Calculated net spin moments per atom for crystals that contain copper

For 15 crystals that contain copper, the net spin moments per atom were calculated with PBEsol in GPAW 26.7.0 and are given in the table. The mean atomic mass column follows directly from the formula, not from the calculations.

| crystal | structure | mean atomic mass (u) | net moment per atom (μB) |
|---|---|---|---|
| MgMn4CuO8 | F-43m | 31.11 | 0.64 |
| TiCrCuS4 | Ima2 | 41.66 | 0.42 |
| Cr2CuS4 | I4_1/amd | 42.25 | 0.72 |
| Mn3Al6CoCu2 | P4/mmm | 42.73 | 0.51 |
| CdCu2O3 | P6_3mc | 47.92 | 0.14 |
| CdCuSn2O6 | R3 | 50.94 | 0.10 |
| FeCuRh4S8 | F-43m | 56.25 | 0.27 |
| Fe3Cu | Cu3Au type | 57.77 | 1.54 |
| Fe2Co5Cu3 | P3m1 | 59.70 | 1.20 |
| TiCo3Cu4 | P3m1 | 59.86 | 0.57 |
| Fe3Co2Cu7 | P-4m2 | 60.85 | 0.95 |
| Mn3Zn4Cu | Cmmm | 61.23 | 1.03 |
| Mn2CoCuGe2 | P-6m2 | 62.94 | 0.87 |
| MnCuTeSe | Cm | 81.26 | 0.00 |
| HfTiCu3 | P2_1/m | 83.40 | 0.05 |

Among the crystals listed, the net spin moment per atom is largest for Fe3Cu at 1.54 μB and smallest for MnCuTeSe at 0.00 μB. The net spin moment per atom and the mean atomic mass do not appear to be related in any clear way here.